# Maximum gap near the Fermi level and maximum atomic spin moment calculated for boron-doped crystals

Using the unnamed code, the maximum gap near the Fermi level and maximum atomic spin moment were calculated at the PBEsol level for 11 boron-doped crystals, and the values are summarised in the following table.

```
crystal    crystal structure                     defect  max. gap near the Fermi level (eV)  max. spin moment of an atom (μB)
Mg2SiO4                P-3m1  B-doped, cell of 42 atoms                                4.47                             0.226
HfSiO4                  P2_1  B-doped, cell of 24 atoms                                4.13                             0.283
Th2SiGeO8              I-4m2  B-doped, cell of 48 atoms                                4.08                             0.152
SrSiO3                  C2/c  B-doped, cell of 30 atoms                                4.06                             0.332
CaZnC2O6                 R-3  B-doped, cell of 40 atoms                                3.99                             0.126
MgSiN2                Pna2_1  B-doped, cell of 32 atoms                                3.82                             0.147
Sc2Ge2O7                C2/m  B-doped, cell of 33 atoms                                3.65                             0.395
TiSiO4                    C2  B-doped, cell of 36 atoms                                3.63                             0.155
CaGe2O5                  P-1  B-doped, cell of 32 atoms                                2.28                             0.410
MgO2                    Pa-3  B-doped, cell of 48 atoms                                2.07                             0.121
In2Ge2O7               Fd-3m  B-doped, cell of 44 atoms                                0.92                             0.274
```

- At 0.410 μB, the maximum atomic spin moment of B-doped CaGe2O5 is the largest in the set. The smallest value, 0.121 μB, belongs to B-doped MgO2.
- Within this set, the maximum gap near the Fermi level does not vary with the maximum atomic spin moment in any systematic way.
- Crystals that contain germanium, of which there are 4, show a mean maximum atomic spin moment of 0.308 μB, against 0.199 μB for the rest of the table.